This table collects PBEsol results for the transverse speed of sound and longitudinal speed of sound of 14 crystals that contain phosphorus. I performed the calculations with Quantum ESPRESSO. I stress that calculations of this kind cannot tell whether every crystal here can be synthesised. Some are known only on paper.

| crystal | structure | transverse speed of sound (km/s) | longitudinal speed of sound (km/s) |
|---|---|---|---|
| AlB2P3 | I-4m2 | 5.78 | 9.6 |
| GaB2P3 | P3m1 | 4.82 | 8.1 |
| GaBP2 | P-4m2 | 4.68 | 7.7 |
| CuPN2 | I-42d | 4.42 | 8.3 |
| Sc4SbP3 | Pm-3m | 3.72 | 6.4 |
| Al4SbP3 | P-43m | 3.68 | 6.6 |
| GaP | wurtzite | 3.54 | 6.1 |
| Al4As3P | R3m | 3.48 | 6.2 |
| GaInBP3 | P3m1 | 3.32 | 5.9 |
| Sc2SbP | P4/mmm | 3.19 | 5.6 |
| AlGa2As2P | Imm2 | 3.18 | 5.5 |
| Sn3P4 | P-43m | 2.50 | 4.2 |
| BaNaP | P-62m | 2.50 | 4.2 |
| GaIn3Sb2P2 | Amm2 | 2.24 | 4.1 |

I observe a tendency for the transverse speed of sound to increase along with the longitudinal speed of sound, with some exceptions. An exception is found for CuPN2 and GaB2P3: the longitudinal speed of sound of CuPN2 is higher (8.3 km/s against 8.1 km/s), yet its transverse speed of sound is lower (4.42 km/s against 4.82 km/s). The transverse speed of sound ranges from 2.24 km/s for GaIn3Sb2P2 to 5.78 km/s for AlB2P3. Averaged over the 4 crystals that contain boron, the transverse speed of sound is 4.65 km/s. The remaining crystals average 3.25 km/s.